**Values of shear modulus and bulk modulus for crystals of space group Fm-3m**

The table lists the shear modulus and bulk modulus of 9 crystals of space group Fm-3m, calculated with EAM in LAMMPS.

| crystal | shear modulus (GPa) | bulk modulus (GPa) |
|---|---|---|
| WMo3 | 131.8 | 300.1 |
| TaW3 | 130.2 | 278.3 |
| FeNi7 | 78.1 | 170.6 |
| Ta3Mo | 76.6 | 204.0 |
| TaFe3 | 71.2 | 219.0 |
| Pd7W | 39.8 | 167.5 |
| Cu6AuPt | 36.9 | 120.5 |
| Ti6AgAu | 29.3 | 102.8 |
| Mg7Ta | 22.0 | 49.9 |

- A higher bulk modulus mostly goes with a higher shear modulus.
- A counterexample is TaFe3, whose bulk modulus of 219.0 GPa is higher than the 170.6 GPa of FeNi7, while its shear modulus, 71.2 GPa, is lower than the 78.1 GPa found for FeNi7.
- For the 3 crystals that contain tungsten, the shear modulus averages 100.6 GPa. The remaining crystals average 52.4 GPa.
- In the table, the highest shear modulus belongs to WMo3 (131.8 GPa) and the lowest shear modulus to Mg7Ta (22.0 GPa).